# Point defects in crystals that contain silicon compared by distance to the site's neighbours, maximum gap near the Fermi level and change in volume per atom

Below are 6 point defects in crystals that contain silicon with their distance to the site's neighbours, maximum gap near the Fermi level and change in volume per atom, all calculated with GFN1-xTB using tblite 0.8.0.

| crystal | crystal structure | defect | mean distance to neighbours (Å) | max. gap near the Fermi level (eV) | change in volume (%) |
|---|---|---|---|---|---|
| SiC | I-4m2 | 3.7% B, +1% biaxial strain in the (001) plane | 1.78 | 1.864 | -0.9 |
| Si6SnC7 | R3m | 4.76% B | 2.01 | 1.266 | 1.0 |
| Si5SnC6 | P3m1 | Sb-doped, cell of 48 atoms | 2.20 | 1.171 | 1.0 |
| Si4SnC5 | R3m | P-doped, cell of 30 atoms | 2.22 | 1.480 | 3.4 |
| SiGe5 | Imm2 | 20% B | 2.22 | 0.241 | -3.0 |
| SiGe | Imm2 | 20% As | 2.52 | 0.438 | -0.5 |

As a tendency, the distance to the site's neighbours is smaller where the maximum gap near the Fermi level is larger. P-doped Si4SnC5 and Sb-doped Si5SnC6 go against it. Although the maximum gap near the Fermi level of P-doped Si4SnC5 (1.480 eV) is larger than that of Sb-doped Si5SnC6 (1.171 eV), its distance to the site's neighbours (2.22 Å) is larger than the 2.20 Å of Sb-doped Si5SnC6.